# Defect formation energy and maximum shift of a host atom of point defects in crystals that contain selenium

Here we have 7 point defects in crystals that contain selenium, and for each one the table lists the defect formation energy and maximum shift of a host atom, which we calculated with r2SCAN+D3(BJ) in GPAW 26.7.0.

\begin{tabular}{lrrrr}
\hline
crystal & crystal structure & defect & defect formation energy (eV) & max. shift of a host atom (Å) \\
\hline
NbMoSe4 & P-6m2 & Nb interstitial, cell of 25 atoms & 0.63 & 0.185 \\
Bi3SbTe4Se2 & R3m & Se vacancy (site 1 of 2), cell of 29 atoms & 1.80 & 0.211 \\
Ga2TeSe & P6\_3mc & Te vacancy, cell of 31 atoms & 2.64 & 0.249 \\
SnSeS & P6\_3mc & S-on-Sn antisite, cell of 24 atoms & 2.91 & 0.107 \\
W2Se3S & C2/m & S vacancy, cell of 23 atoms & 3.80 & 0.101 \\
HfSnSe4 & P-3m1 & Se vacancy (next to 3 Hf), cell of 23 atoms & 4.20 & 0.073 \\
NbMo3Se8 & Pmm2 & Mo vacancy (site 3 of 3), cell of 23 atoms & 5.60 & 0.054 \\
\hline
\end{tabular}

For defect formation energy, the two ends are the Mo vacancy in NbMo3Se8 at 5.60 eV and the Nb interstitial in NbMoSe4 at 0.63 eV. A crystal with a larger maximum shift of a host atom here usually has a lower defect formation energy, though it isn't a strict rule. Not every crystal fits, though. The Te vacancy in Ga2TeSe has a maximum shift of a host atom of 0.249 Å against 0.185 Å for the Nb interstitial in NbMoSe4, but its defect formation energy, at 2.64 eV, is higher than the 0.63 eV of the Nb interstitial in NbMoSe4.

The defects are neutral, and their energies are for atoms exchanged with the pure elements.